Minimum optical phonon frequency, longitudinal speed of sound and Young's modulus for a set of crystals that contain germanium

The minimum optical phonon frequency, longitudinal speed of sound and Young's modulus in the following table were computed in LAMMPS with rigid-ion Morse, for 11 crystals that contain germanium.

| crystal | structure | min. optical phonon at Γ (cm⁻¹) | longitudinal speed of sound (km/s) | Young's modulus (GPa) |
|---|---|---|---|---|
| Si3GeO8 | C2/m | 188.7 | 10.366 | 378 |
| Zr4GeO10 | R-3m | -164.6 | 8.765 | 356 |
| GeO2 | P4_2/mnm | 217.8 | 9.014 | 412 |
| ZrGeO4 | P4/nbm | 145.6 | 7.989 | 253 |
| ZrSi2GeO8 | C2 | 74.5 | 2.574 | 17 |
| Zr3GeO8 | Pmmm | -28.4 | 8.729 | 292 |
| Sr4GeSnO8 | C2/m | 97.3 | 5.957 | 154 |
| MgGeO3 | Cm | 99.6 | 6.993 | 154 |
| Li8GeO6 | R-3 | 162.6 | 8.140 | 113 |
| Li2Sc2SiGe3O12 | P1 | 95.9 | 6.780 | 142 |
| Ca2GeO4 | P2_1/c | 82.8 | 5.592 | 83 |

The Young's modulus ranges from 17 GPa for ZrSi2GeO8 to 412 GPa for GeO2. Looking down the columns, the crystals with the higher Young's modulus usually also have the higher longitudinal speed of sound. Sr4GeSnO8 and Li8GeO6 go against this. The Young's modulus of Sr4GeSnO8 is higher (154 GPa against 113 GPa), but its longitudinal speed of sound is lower than that of Li8GeO6 (5.957 km/s against 8.140 km/s). To read the phonon table: negative frequencies are imaginary frequencies. When one appears, the structure cannot be stable in this form.